Table of elastic constant C12, shear modulus and longitudinal speed of sound for crystals that contain phosphorus

Listed below are 7 crystals that contain phosphorus. Their elastic constant C12, shear modulus and longitudinal speed of sound were calculated in the unnamed code with PBEsol.

| crystal | structure | C12 (GPa) | shear modulus (GPa) | longitudinal speed of sound (km/s) |
|---|---|---|---|---|
| NaCdP | P6_3mc | 41.77 | 16.6 | 3.9 |
| SrCaCu2P2 | P-3m1 | 42.83 | 52.7 | 5.6 |
| ZnSnAsP | R3m | 45.12 | 32.4 | 4.5 |
| Ga5SbAsP3 | R3m | 45.80 | 41.3 | 5.1 |
| Mg3P2 | P-3m1 | 54.84 | 30.0 | 6.7 |
| Cu2AgPSe4 | I-42m | 64.82 | 20.8 | 4.2 |
| Al2Ga4P3N3 | P3m1 | 73.16 | 62.1 | 6.8 |

Al2Ga4P3N3 has the highest shear modulus (62.1 GPa), and NaCdP has the lowest shear modulus (16.6 GPa). Longitudinal speed of sound and shear modulus tend to rise together in this table. Against the trend, Mg3P2 has a higher longitudinal speed of sound than Ga5SbAsP3, 6.7 km/s against 5.1 km/s, while its shear modulus of 30.0 GPa is lower than the 41.3 GPa of Ga5SbAsP3. Mg3P2 and Al2Ga4P3N3 have nearly the same longitudinal speed of sound (6.7 km/s, 6.8 km/s) but clearly different shear modulus (30.0 GPa, 62.1 GPa).